Work function, density of states near the Fermi level and surface energy of films that contain tungsten from calculation

For 8 films that contain tungsten, the table reports work function, density of states near the Fermi level and surface energy. All entries come from PBEsol calculations run in VASP.

| crystal | crystal structure | film | work function (eV) | DOS within 0.2 eV of the Fermi level (states/eV per atom) | surface energy (J/m²) |
|---|---|---|---|---|---|
| HfTiW2O8(010) | Cmmm | 3.4 Å | 4.736 | 0.64 | 1.365 |
| Ta2Co9W(0001) | R-3m | 18.4 Å | 4.999 | 1.19 | 3.129 |
| Ta2W(100) | Fmmm | 9.7 Å | 4.039 | 1.20 | 3.424 |
| Ta2WCN2(010) | Amm2 | 17.5 Å | 4.263 | 0.26 | 3.564 |
| NbWO4(010) | Cmmm | 7.0 Å | 5.255 | 0.48 | 1.148 |
| WSiGe(110) | I4mm | 13.8 Å | 4.434 | 0.55 | 2.250 |
| WMoSi2Ge2(110) | C2/m | 9.0 Å | 4.954 | 0.49 | 2.071 |
| W2Si3Ge(010) | Cmmm | 7.9 Å | 4.458 | 0.58 | 2.373 |

Surface energy and work function tend to move in opposite directions here: where the surface energy is higher, the work function is usually smaller. Ta2Co9W(0001) and HfTiW2O8(010) run against this tendency: Ta2Co9W(0001) has the higher surface energy of the two (3.129 J/m² against 1.365 J/m²), yet its work function is larger (4.999 eV against 4.736 eV). At 5.255 eV, the work function of NbWO4(010) is the largest listed. Ta2W(100) sits at the other end with 4.039 eV.